## Results for films that contain germanium: electron affinity, ionisation energy and band gap

For 10 films that contain germanium, the electron affinity, ionisation energy and band gap were calculated with GPAW at the PBEsol level. The results are given in the table. Structural relaxation had been performed with r2SCAN before the calculations reported here.

| crystal | crystal structure | film | electron affinity (eV) | ionisation energy (eV) | band gap (eV) |
|---|---|---|---|---|---|
| GePb2C(11-20) | R3m | 4.0 Å | 3.880 | 4.350 | 0.470 |
| SiGe(100) | Ama2 | 9.8 Å, H-capped | 3.562 | 4.460 | 0.897 |
| GeSnTeSe(11-20) | R3m | 4.2 Å | 3.742 | 4.666 | 0.924 |
| GeSnSeS(11-20) | R3m | 6.0 Å | 4.013 | 4.920 | 0.907 |
| BaGeO3(001) | P2_12_12_1 | 19.3 Å | 1.808 | 5.152 | 3.344 |
| HgGeS(11-20) | P3m1 | 5.3 Å | 4.212 | 5.303 | 1.091 |
| Si2GeN4(010) | P2_1/m | 7.4 Å | 4.687 | 5.654 | 0.967 |
| Li2GeO3(100) | Cmc2_1 | 9.7 Å | 2.272 | 6.124 | 3.852 |
| SiGeO4(001) | P2/c | 4.7 Å | 3.641 | 7.584 | 3.943 |
| GeO2(001) | P4_12_12 | 7.2 Å | 5.371 | 7.715 | 2.344 |

The band gap ranges from 0.470 eV for GePb2C(11-20) to 3.943 eV for SiGeO4(001). A higher ionisation energy is, in most cases, accompanied by a larger band gap. A departure from this tendency is seen for Si2GeN4(010) and BaGeO3(001). Although the ionisation energy of Si2GeN4(010) (5.654 eV) is higher than that of BaGeO3(001) (5.152 eV), its band gap is smaller, at 0.967 eV against 3.344 eV. When the crystals are divided according to whether they contain oxygen, mean band gaps of 3.371 eV (for the 4 that do) and 0.876 eV (for the others) are found.